### The outward shift of the neighbours, defect formation energy, maximum shift of a host atom and maximum gap near the Fermi level of point defects in crystals that contain arsenic

Here we turn to 7 point defects in crystals that contain arsenic, whose outward shift of the neighbours, defect formation energy, maximum shift of a host atom and maximum gap near the Fermi level were calculated with r2SCAN. All calculations were made in the unnamed plane-wave code, and the table below sets out the results.

```
crystal      crystal structure                                             defect  mean outward shift of neighbours (Å)  defect formation energy (eV)  max. shift of a host atom (Å)  max. gap near the Fermi level (eV)
In7As6P                     R3         As vacancy (site 2 of 2), cell of 27 atoms                                 -0.22                         3.001                           0.71                                 0.6
In2CdSiAs4               I-42m                       As vacancy, cell of 31 atoms                                 -0.30                         2.885                           0.76                                 0.4
PtSbAs                   P2_13                Pt-on-As antisite, cell of 48 atoms                                  0.04                         1.757                           0.14                                 0.2
Al2In3As5                  R3m  In-on-Al antisite (site 1 of 2), cell of 40 atoms                                  0.13                         0.349                           0.15                                 0.7
AlGa3In2As6                 Cm  Ga-on-In antisite (site 1 of 2), cell of 36 atoms                                 -0.14                        -0.233                           0.15                                 0.7
Ga6Sb2AsP3                  C2                As-on-Sb antisite, cell of 48 atoms                                 -0.13                        -0.678                           0.14                                 0.8
Al3Ga3SbAs5               P3m1                As-on-Sb antisite, cell of 48 atoms                                 -0.12                        -0.693                           0.14                                 0.5
```

The maximum shift of a host atom tends to run against the outward shift of the neighbours. Crystals whose outward shift of the neighbours is larger mostly show a smaller maximum shift of a host atom, though not in every case. One departure from the rule is found in the In-on-Al antisite in Al2In3As5, whose outward shift of the neighbours of 0.13 Å is larger than the -0.13 Å of the As-on-Sb antisite in Ga6Sb2AsP3, while its maximum shift of a host atom of 0.15 Å is larger than the 0.14 Å of the As-on-Sb antisite in Ga6Sb2AsP3. Of all the crystals in the table, the In-on-Al antisite in Al2In3As5 has the largest outward shift of the neighbours, 0.13 Å, and the As vacancy in In2CdSiAs4 the smallest, -0.30 Å.

All defects considered here are neutral. Their energies refer to exchange of atoms with the pure elements.